Results for crystals that contain tellurium (net spin moment per atom, density of states near the Fermi level and degree of spin polarisation near the Fermi level)

What follows are calculated net spin moment per atom, density of states near the Fermi level and degree of spin polarisation near the Fermi level for 9 crystals that contain tellurium. I did the calculations in VASP 6.6.1 at the r2SCAN level. Before these calculations I had relaxed the crystal structures with PBE. Unlike the other columns, the mean atomic mass needs no calculation. The formula determines it.

```
crystal	net moment per atom (μB)	DOS within 0.2 eV of the Fermi level (states/eV per atom)	mean atomic mass (u)	degree of spin polarisation (%)
FeTe (NiAs type)	1.23	0.84	92	45.8
KTiTeO (Pmm2)	0.26	0.19	58	52.0
MnCuTe2 (P-3m1)	1.01	0.33	93	76.5
Mn3CdTe4 (P-3m1)	1.82	0.39	98	21.4
MnCrTe2 (Imm2)	2.07	0.52	91	29.0
MnZnTeO (P3m1)	1.25	0.06	66	53.4
Ba2CoNiTe4 (P4mm)	0.26	0.50	113	14.2
MnSnTe3 (R3)	0.69	0.47	111	20.2
Li2FeTe2 (P-4m2)	0.80	0.18	65	99.5
```

As far as I can tell, knowing the density of states near the Fermi level of a crystal in this set tells you little about its net spin moment per atom. I averaged the net spin moment per atom separately: 1.37 μB for the 5 crystals that contain manganese, and 0.64 μB for the rest.